The table lists the band gap, formation energy and mean nearest-neighbour distance of 11 crystals of four elements, calculated with r2SCAN in VASP. The mean atomic mass needs no calculation, since it follows from each formula.

```
crystal      structure  band gap (eV)  formation energy (eV/atom)  mean atomic mass (u)  mean nearest-neighbour distance (Å)
Ca2TiSnO6           R3           3.71                       -2.95                 34.27                               2.0442
InAu2BiO4        P-3m1           0.64                       -0.93                 97.72                               2.0976
Li2TaNbO6        Fm-3m           2.42                       -2.74                 38.37                               2.1284
HfSi2GeSe8        P3m1           0.00                       -0.11                 78.25                               2.2763
SiSnPbC           Pmm2           0.00                        0.85                 91.50                               2.3711
NaCu4Se3S         P3m1           0.00                       -0.40                 60.68                               2.4042
AlInBiP           P3m1           0.00                       -0.20                 95.44                               2.5163
NbPtIrMo5         Pmm2           0.00                       -0.17                119.99                               2.5524
AlAgPbTe4          I-4           0.00                       -0.27                121.78                               2.6966
CdHg6Te4Se3        R3m           0.00                       -0.25                147.38                               2.7555
Sn2Pb2Se3S      I4/mmm           0.00                       -0.53                115.10                               2.9973
```

Mean nearest-neighbour distance and mean atomic mass mostly change together, with larger mean nearest-neighbour distances going along with higher mean atomic masses. Compare NaCu4Se3S and InAu2BiO4. With 2.4042 Å, the mean nearest-neighbour distance of NaCu4Se3S is larger than the 2.0976 Å of InAu2BiO4, yet its mean atomic mass, 60.68 u, is lower than 97.72 u. No crystal in the table exceeds the mean nearest-neighbour distance of Sn2Pb2Se3S, 2.9973 Å, and none falls below that of Ca2TiSnO6, 2.0442 Å. Similar mean nearest-neighbour distance does not mean similar mean atomic mass: InAu2BiO4 and Li2TaNbO6 have mean nearest-neighbour distances of 2.0976 Å and 2.1284 Å, yet mean atomic masses of 97.72 u and 38.37 u.